## Crystals that contain nickel: density and volume per atom

Below are density and volume per atom of 7 crystals that contain nickel, calculated with r2SCAN using the unnamed code. The mean atomic mass is not a computed result, it follows from the formula.

\begin{tabular}{lrrrr}
\hline
crystal & structure & density (g/cm³) & mean atomic mass (u) & volume per atom (Å³) \\
\hline
Ca2Ni2O5 & P4/mmm & 4.64 & 30.84 & 11.03 \\
AlNi & R-3m & 5.83 & 42.84 & 12.21 \\
Ni3C & P6\_322 & 8.18 & 47.02 & 9.55 \\
MnFe4Co6Ni4Pd & Fmmm & 8.80 & 60.82 & 11.48 \\
Sr2NiCuAs2 & P-6m2 & 5.65 & 74.55 & 21.92 \\
NiPdGe2 & Pmn2\_1 & 8.71 & 77.59 & 14.79 \\
NiAuSn & I4/mmm & 12.00 & 124.79 & 17.26 \\
\hline
\end{tabular}

The density ranges from 4.64 g/cm³ for Ca2Ni2O5 to 12.00 g/cm³ for NiAuSn. Crystals with a higher mean atomic mass mostly have a higher density too. One exception is Sr2NiCuAs2. Its mean atomic mass is higher than that of Ni3C (74.55 u vs 47.02 u), but its density is lower (5.65 g/cm³ vs 8.18 g/cm³). Although the atoms of Sr2NiCuAs2 are heavier, each takes up 21.92 Å³ compared with 9.55 Å³ in Ni3C. Density is mean atomic mass divided by volume per atom, so Sr2NiCuAs2 ends up the less dense of the two.